This table holds the substitution energy and distance to the site's neighbours of 17 point defects in crystals that contain lanthanum. All values were computed in the unnamed code at the PBEsol level.

\begin{tabular}{lrrrr}
\hline
crystal & crystal structure & defect & substitution energy (eV) & mean distance to neighbours (Å) \\
\hline
LaCd2Ru2B & P4/mmm & Ir-doped, cell of 24 atoms & -0.7 & 2.13 \\
La2GaIn & P4/mmm & Sn-doped, cell of 32 atoms & -0.3 & 3.30 \\
LaYZn5Pd5 & P3m1 & Al-doped, cell of 36 atoms & -0.2 & 2.66 \\
LaSi2 & I4\_1/amd & Ga-doped, cell of 30 atoms & -0.1 & 2.41 \\
LaAg2 & Imma & Cd-doped, cell of 24 atoms & -0.1 & 3.14 \\
La2Al7Cu & P4mm & Ag-doped, cell of 40 atoms & 0.1 & 2.56 \\
LaMgGa & P-62m & Li-doped, cell of 27 atoms & 0.2 & 3.23 \\
La2AuPt3Si4 & C2 & Ge-doped, cell of 30 atoms & 0.4 & 2.50 \\
LaAuPb & P6\_3mc & Ce-doped, cell of 24 atoms & 0.6 & 3.47 \\
LaInPd2 & P6\_3/mmc & Sr-doped, cell of 32 atoms & 0.7 & 3.14 \\
La2MgCoO6 & R-3 & Rh-doped, cell of 40 atoms & 0.8 & 1.95 \\
Ba2LaNbO6 & C2/m & Ti-doped, cell of 40 atoms & 0.9 & 2.08 \\
La2Mg17 & R-3m & Lu-doped, cell of 38 atoms & 1.1 & 3.72 \\
LaIrGe & I4\_1md & Pb-doped, cell of 30 atoms & 1.1 & 2.68 \\
La2Ti2O7 & Fd-3m & Nb-doped, cell of 44 atoms & 1.6 & 2.00 \\
LaBC & I4mm & Ba-doped, cell of 24 atoms & 2.0 & 3.04 \\
Ba2LaSbO6 & R-3 & Mg-doped, cell of 40 atoms & 4.4 & 2.20 \\
\hline
\end{tabular}

Of the crystals in the table, Mg-doped Ba2LaSbO6 has the highest substitution energy, 4.4 eV, and Ir-doped LaCd2Ru2B the lowest, -0.7 eV. Knowing the distance to the site's neighbours of a crystal in this set says little about its substitution energy. The mean substitution energy is 1.9 eV for the 4 crystals that contain oxygen and 0.4 eV for those that do not. Each defect is neutral, and its energy assumes that atoms are exchanged with the pure elements.